# The elastic constant C13, bulk modulus and density of crystals of space group R-3m from calculation

The table lists the elastic constant C13, bulk modulus and density of 8 crystals of space group R-3m. I calculated all values with MACE-MPA-0+D3(BJ) in MACE.

| crystal | C13 (GPa) | bulk modulus (GPa) | density (g/cm³) |
|---|---|---|---|
| InCuO2 | 87.40 | 114 | 6.22 |
| Mg4Zn3O7 | 95.46 | 169 | 5.00 |
| ScInN2 | 89.48 | 182 | 6.59 |
| Bi2S3 | 18.02 | 30 | 6.61 |
| Zn2GaIn3O8 | 99.39 | 148 | 6.45 |
| Cu3AgO2 | 83.25 | 91 | 6.57 |
| Cs2HgS2O6 | 21.92 | 37 | 5.06 |
| Bi2Se3 | 27.39 | 38 | 7.69 |

Where the bulk modulus is higher, the elastic constant C13 is mostly higher too. An exception to this is ScInN2. Its bulk modulus (182 GPa) is higher than that of Zn2GaIn3O8 (148 GPa), yet its elastic constant C13 (89.48 GPa) is lower than the 99.39 GPa of Zn2GaIn3O8.